Comparing defect formation energy and maximum shift of a host atom across hafnium interstitials

For 8 hafnium interstitials, the defect formation energy and maximum shift of a host atom were calculated with SevenNet-l3i5. The calculations were done in SevenNet 0.13.0. The table shows the results.

| crystal | crystal structure | defect | defect formation energy (eV) | max. shift of a host atom (Å) |
|---|---|---|---|---|
| HfO2 | P4_2/nmc | Hf interstitial, cell of 25 atoms | 16.429 | 0.31 |
| ZrHfO4 | Pc | Hf interstitial, cell of 25 atoms | 4.520 | 0.43 |
| ZrHf3O8 | Amm2 | Hf interstitial, cell of 25 atoms | 4.903 | 0.22 |
| Hf3GaC | Cmcm | Hf interstitial, cell of 31 atoms | 4.245 | 0.86 |
| SrHfSb2Te2 | Pmm2 | Hf interstitial, −0.75% biaxial strain in the (100) plane, cell of 25 atoms | 0.051 | 0.64 |
| HfTiO4 | Pmc2_1 | Hf interstitial, cell of 25 atoms | 0.672 | 0.99 |
| BaHfSO2 | P4mm | Hf interstitial, cell of 31 atoms | 3.469 | 0.42 |
| ZrHf2TiO8 | Pm | Hf interstitial, cell of 25 atoms | 1.691 | 1.70 |

The Hf interstitial in HfO2 has a defect formation energy of 16.429 eV. This is the highest defect formation energy in the table. The Hf interstitial in SrHfSb2Te2 has the lowest defect formation energy, at 0.051 eV. Crystals with a higher defect formation energy tend to have a smaller maximum shift of a host atom. This is a general trend and not a strict rule. One exception can be seen when the Hf interstitial in ZrHf2TiO8 is compared with the Hf interstitial in SrHfSb2Te2. The Hf interstitial in ZrHf2TiO8 has the higher defect formation energy, 1.691 eV against 0.051 eV. But its maximum shift of a host atom is larger, 1.70 Å against 0.64 Å. Every defect in this list is neutral. Atoms are exchanged with the pure elements to form it, and the energies are given on that basis.